## Calculated mean nearest-neighbour distance and formation energy for crystals that contain indium

For each of 12 crystals that contain indium, the mean nearest-neighbour distance and formation energy were calculated with PET-OMat-S, using UPET 0.3.1, and are entered in the table.

| crystal | mean nearest-neighbour distance (Å) | formation energy (eV/atom) |
|---|---|---|
| Al2Ga2InAs5 (R3m) | 2.501 | -0.3522 |
| InAg (P4/mmm) | 3.073 | 0.0036 |
| AlGa4In3P8 (Pm) | 2.413 | -0.3585 |
| Li2MgIn (Heusler) | 2.904 | -0.2431 |
| Al4In2As3P3 (Cm) | 2.449 | -0.4242 |
| Ga2InSb2P (I-4m2) | 2.609 | -0.1322 |
| AlGa2In2As5 (Cm) | 2.519 | -0.3081 |
| ScAl4InN6 (Cm) | 1.943 | -1.2360 |
| In3AsP2 (Pmm2) | 2.599 | -0.2273 |
| InNiCuSn (F-43m) | 2.856 | 0.3182 |
| In2GeTe4 (I-4m2) | 2.903 | -0.1250 |
| InTlSeS (P4/mmm) | 2.865 | -0.3183 |

Where the formation energy is higher, the mean nearest-neighbour distance tends to be larger as well. The trend fails for In3AsP2 and InTlSeS. Although the formation energy of In3AsP2 is higher (-0.2273 eV/atom, against -0.3183 eV/atom), its mean nearest-neighbour distance is smaller, at 2.599 Å against 2.865 Å. Taking only the 5 crystals that contain aluminium gives a mean formation energy of -0.5358 eV/atom. All other entries give -0.1034 eV/atom. Range of formation energy: from -1.2360 eV/atom for ScAl4InN6 up to 0.3182 eV/atom for InNiCuSn.